Every value in the table below is a calculated one: UPET was used with PET-OMAD-S to obtain the mean nearest-neighbour distance and formation energy of 10 crystals of three elements.

```
crystal	structure	mean nearest-neighbour distance (Å)	formation energy (eV/atom)
Si5GeN8	Pm	1.742	-1.0687
Y2GaN3	Cm	2.096	-1.1920
Hf2AgN3	R-3m	2.117	-1.3053
W5MoN6	Imm2	2.169	-0.3394
Hf5CN4	R-3m	2.247	-1.7859
Zn2SeS	Cm	2.353	-0.7393
CdHg4S5	R3m	2.537	-0.2768
AlIn2Sb3	I-4m2	2.747	-0.0821
Au2SnBi	P-6m2	2.825	-0.1155
InBiSe	P3m1	2.957	-0.1598
```

Of all the crystals in the table, InBiSe has the largest mean nearest-neighbour distance, at 2.957 Å, and Si5GeN8 the smallest mean nearest-neighbour distance, at 1.742 Å. The formation energy follows the mean nearest-neighbour distance fairly well here. In most pairs of crystals, the one with the larger mean nearest-neighbour distance also has the higher formation energy. Not every pair follows this pattern. Compare Hf5CN4 and Si5GeN8: Hf5CN4 has the larger mean nearest-neighbour distance, 2.247 Å to 1.742 Å, and still its formation energy, −1.7859 eV/atom, is lower than the −1.0687 eV/atom of Si5GeN8.